Volume per atom and minimum direct gap in a set of crystals of space group Pm

Below are volume per atom and minimum direct gap for 17 crystals of space group Pm. They come from calculations with rev-vdW-DF2, carried out in CP2K. The mean atomic mass column comes from the formulas, not from the calculations.

```
crystal      volume per atom (Å³)  minimum direct gap (eV)  mean atomic mass (u)
Pb4Te2SeS                   32.81                      0.6                149.38
Ge3SnTeSe3                  27.24                      0.6                 87.64
Ge2Sn2TeSe3                 28.19                      0.5                 93.40
Sn4Se7S                     26.51                      0.5                 88.31
Sn2SeS3                     24.19                      1.0                 68.76
MoSeS                       19.63                      1.1                 68.99
SnSeS                       25.33                      0.7                 76.58
LiAuH2S2                    16.21                      0.7                 45.01
WSiO5                       13.07                      2.8                 41.70
Sc3InO6                     12.68                      2.6                 34.57
WSeS                        19.57                      1.2                 98.29
NaAuH2S2                    17.38                      0.9                 47.68
WMoSe2S2                    19.58                      1.3                 83.64
W4TeSe3S4                   20.26                      1.2                102.34
Sc3GaN4                     12.93                      1.3                 32.58
Mo4TeSe4S3                  20.56                      1.2                 76.96
ZrWO5                       13.57                      1.1                 50.72
```

Crystals with a larger volume per atom tend to have a higher mean atomic mass as well, though not in every case. The tendency does not hold for SnSeS and WSeS. Although SnSeS has the larger volume per atom, 25.33 Å³ compared with 19.57 Å³, its mean atomic mass of 76.58 u is lower than the 98.29 u of WSeS. Comparing Ge3SnTeSe3 with W4TeSe3S4 gives one more exception. The mean atomic mass of Ge3SnTeSe3 is lower than that of W4TeSe3S4 (87.64 u and 102.34 u), even though Ge3SnTeSe3 has the larger volume per atom (27.24 Å³ and 20.26 Å³). For the 11 entries that contain selenium, the mean volume per atom is 23.99 Å³. The remaining entries give 14.31 Å³. Of all entries, Pb4Te2SeS shows the largest volume per atom (32.81 Å³) and Sc3InO6 the smallest (12.68 Å³).